This table holds calculated Debye temperature, longitudinal speed of sound and lattice parameter a for 13 crystals of the NiAs type. The method is PET-MAD-S 1.6, and the program is UPET.

```
crystal  elastic Debye temperature (K)  longitudinal speed of sound (km/s)  a (Å)
ThBi                             161.2                                 2.9   4.60
CdTe                              90.7                                 2.8   4.30
NaBr                             195.7                                 3.3   4.09
GeSn                             132.4                                 3.2   4.06
GaAs                             189.2                                 4.1   3.73
SiGe                             336.9                                 5.2   3.70
NbAs                             362.2                                 5.4   3.40
NbP                              547.0                                 7.0   3.32
HfC                              434.4                                 5.4   3.26
TaC                              534.3                                 6.0   3.14
SiC                             1121.8                                11.3   2.84
AlN                             1104.5                                11.1   2.82
AlCu                             430.7                                 5.6   2.76
```

The lattice parameter a ranges from 2.76 Å for AlCu up to 4.60 Å for ThBi. Crystals with a larger lattice parameter a mostly have a lower longitudinal speed of sound. Compare NbP and AlCu. The lattice parameter a of NbP is larger, 3.32 Å against 2.76 Å, but its longitudinal speed of sound is higher: 7.0 km/s against 5.6 km/s. Mean lattice parameter a: 3.08 Å for the 3 crystals that contain carbon, 3.68 Å for all others.